## Crystals that contain chlorine: volume per atom and band gap

This page collects 12 crystals that contain chlorine together with their volume per atom and band gap, which we calculated with PW91 using SIESTA 5.4.2. The mean atomic mass is not a result of the calculations but follows directly from the chemical formula.

```
crystal       structure  mean atomic mass (u)  volume per atom (Å³)  band gap (eV)
Cs2Sn2Br3Cl3       Amm2                  84.9                  36.3           0.87
Cs2HgPdCl6       I4/mmm                  78.6                  31.3           0.88
CsAgCl2           P-3m1                  77.9                  30.4           2.73
ZnCdAsCl          P-6m2                  72.0                  25.8           0.00
Rb4AgCl5           Immm                  62.7                  32.7           2.88
MgCdAsCl          P-6m2                  61.8                  26.5           0.00
LaCl3            P6_3/m                  61.3                  26.6           3.82
CuCl           wurtzite                  49.5                  20.4           0.94
MgCuPCl            Pmm2                  38.6                  22.7           0.00
Li4AgCl5           Immm                  31.3                  18.3           2.98
NaCl          CsCl type                  29.2                  21.1           4.08
Na3ClO            Pm-3m                  24.1                  18.8           2.12
```

There is a general tendency for the mean atomic mass to be higher in crystals whose volume per atom is larger, with some exceptions. Rb4AgCl5 and CsAgCl2 break the pattern: Rb4AgCl5 has the larger volume per atom of the two (32.7 Å³ versus 30.4 Å³), and still its mean atomic mass (62.7 u) is lower than that of CsAgCl2 (77.9 u). The same happens with LaCl3 and ZnCdAsCl: although the volume per atom of LaCl3 is larger (26.6 Å³ compared with 25.8 Å³), the mean atomic mass of LaCl3 is lower, at 61.3 u against 72.0 u for ZnCdAsCl. Cs2Sn2Br3Cl3 shows the largest volume per atom in this set, 36.3 Å³, and Li4AgCl5 the smallest, 18.3 Å³. For the 3 crystals that contain caesium, the volume per atom averages 32.7 Å³, whereas the other crystals come to 23.7 Å³ on average. As is common for PW91, the calculated band gaps are usually below the measured ones. Because PW91 usually gives slightly larger volumes than measured, the densities it yields are usually slightly too low. Not every crystal here is necessarily one that can be made. Calculations of this kind do not settle that question, and some entries exist only on paper.